### Calculated density, formation energy and mean nearest-neighbour distance for crystals that contain cadmium

Below are 9 crystals that contain cadmium. For each, density, formation energy and mean nearest-neighbour distance were computed with PET-OMat-S in UPET 0.3.1.

\begin{tabular}{lrrr}
\hline
crystal & density (g/cm³) & formation energy (eV/atom) & mean nearest-neighbour distance (Å) \\
\hline
CdAu3 (Cu3Au type) & 15.76 & -0.14 & 2.970 \\
Cd3Te2Se (Imm2) & 5.45 & -0.51 & 2.753 \\
Mg2Cd3SeS4 (Imm2) & 4.84 & -0.84 & 2.681 \\
Cd2TeS (Cm) & 5.15 & -0.52 & 2.657 \\
Cd4SeS3 (Cm) & 4.79 & -0.64 & 2.586 \\
Cd2Ge2As3P (C2) & 5.09 & -0.08 & 2.471 \\
MgZnCd2S4 (Pm) & 3.85 & -0.87 & 2.443 \\
Zn4CdSe3S2 (R3m) & 4.79 & -0.71 & 2.430 \\
Zn6Cd2Se3S5 (P3m1) & 4.60 & -0.71 & 2.417 \\
\hline
\end{tabular}

Where the mean nearest-neighbour distance is larger, the density is mostly higher too. Mg2Cd3SeS4 and Cd2TeS go against this. Mg2Cd3SeS4 has the larger mean nearest-neighbour distance (2.681 Å against 2.657 Å) but the lower density (4.84 g/cm³ against 5.15 g/cm³).